**Results for films with (001) faces (minimum direct gap and mean nearest-neighbour distance)**

I calculated the minimum direct gap and mean nearest-neighbour distance of 10 films with (001) faces with PBEsol, using VASP, and the values are collected in the table below.

```
crystal,crystal structure,film,minimum direct gap (eV),mean nearest-neighbour distance (Å)
Ta3In3Se4O8(001),–,"8 Å, Se at the surface",0.846,2.078
Pb3TeSe2(001),Immm,13.2 Å,0.862,2.930
NaSbO2(001),C2/c,10.9 Å,1.538,2.065
AgCl(001),–,"11 Å, Ag at the surface",2.158,2.692
GeO2(001),Pbcn,9.6 Å,2.368,1.797
ZrO2(001),rutile,4.8 Å,2.532,2.002
SnF2(001),P4_12_12,12.4 Å,3.990,2.089
CsReO4(001),I4_1/amd,7.3 Å,4.256,1.958
RbCl(001),rock salt,9.8 Å,4.796,3.251
KCl(001),rock salt,9.3 Å,4.992,3.108
```

KCl(001) comes out on top in minimum direct gap at 4.992 eV, while Ta3In3Se4O8(001) sits at the bottom with 0.846 eV. I can't find any clear relation between mean nearest-neighbour distance and minimum direct gap in this table. With a mean nearest-neighbour distance of 2.065 Å, NaSbO2(001) is close to SnF2(001) at 2.089 Å. Their minimum direct gaps, though, are 1.538 eV and 3.990 eV.